**Crystals of space group P-6m2: volume per atom, minimum direct gap and density**

The table lists the volume per atom, minimum direct gap and density of 8 crystals of space group P-6m2, all calculated with LDA in SIESTA 5.4.2.

| crystal | volume per atom (Å³) | minimum direct gap (eV) | density (g/cm³) |
|---|---|---|---|
| Sr2IBr3 | 44.869 | 3.2 | 3.34 |
| Ca2TeSe | 27.597 | 1.7 | 4.31 |
| Al2TeSe | 27.177 | 1.1 | 3.98 |
| WMo3Te8 | 24.459 | 1.0 | 8.44 |
| MoSeS | 18.264 | 1.0 | 6.27 |
| ZnBeS2 | 16.693 | 1.8 | 3.44 |
| Y5AlN6 | 15.583 | 1.0 | 4.93 |
| Ga2CuAgO4 | 11.180 | 1.3 | 6.96 |

Taken over the whole table, a smaller minimum direct gap is mostly found together with a higher density. Compare Ga2CuAgO4 and Y5AlN6. Although the density of Ga2CuAgO4 is higher (6.96 g/cm³ against 4.93 g/cm³), its minimum direct gap (1.3 eV) is larger than the 1.0 eV of Y5AlN6.